For each of 10 films that contain nitrogen, the file records the band gap, work function, surface energy and mean nearest-neighbour distance as calculated with r2SCAN using VASP 6.6.1.

| crystal | crystal structure | film | band gap (eV) | work function (eV) | surface energy (J/m²) | mean nearest-neighbour distance (Å) |
|---|---|---|---|---|---|---|
| Zr2TaC2N(001) | I4/mmm | 6.8 Å | 0.000 | 2.96 | 1.733 | 2.20 |
| Ti2NbCN2(010) | Imm2 | 6.4 Å | 0.000 | 3.11 | 1.562 | 2.08 |
| Hf2SeN2(10-11) | P-3m1 | 8.4 Å | 0.000 | 3.25 | 2.216 | 2.19 |
| Nb3CN2(001) | Immm | 9.4 Å | 0.000 | 3.31 | 1.969 | 2.12 |
| Nb2CrCN2(010) | Imm2 | 4.3 Å | 0.000 | 3.44 | 1.316 | 2.08 |
| Ti3CN2(100) | C2/m | 9.0 Å | 0.000 | 3.58 | 3.522 | 2.05 |
| NbN(10-10) | NiAs type | 10.2 Å | 0.000 | 3.75 | 2.445 | 2.17 |
| Ta2NbCN2(010) | Amm2 | 13.7 Å | 0.000 | 4.53 | 3.358 | 2.06 |
| TaWN2(100) | Imm2 | 7.2 Å | 0.000 | 4.66 | 2.517 | 2.13 |
| P3N5(100) | Imm2 | 6.5 Å | 0.000 | 6.77 | 3.818 | 1.62 |

- On the whole, work function and surface energy rise together: where the work function is larger, the surface energy tends to be higher as well.
- The trend does not hold for Nb2CrCN2(010) and Zr2TaC2N(001). Although Nb2CrCN2(010) has the larger work function of the two (3.44 eV versus 2.96 eV), its surface energy of 1.316 J/m² is lower than that of Zr2TaC2N(001) (1.733 J/m²).
- Across the set, surface energy ranges from 1.316 J/m² for Nb2CrCN2(010) to 3.818 J/m² for P3N5(100).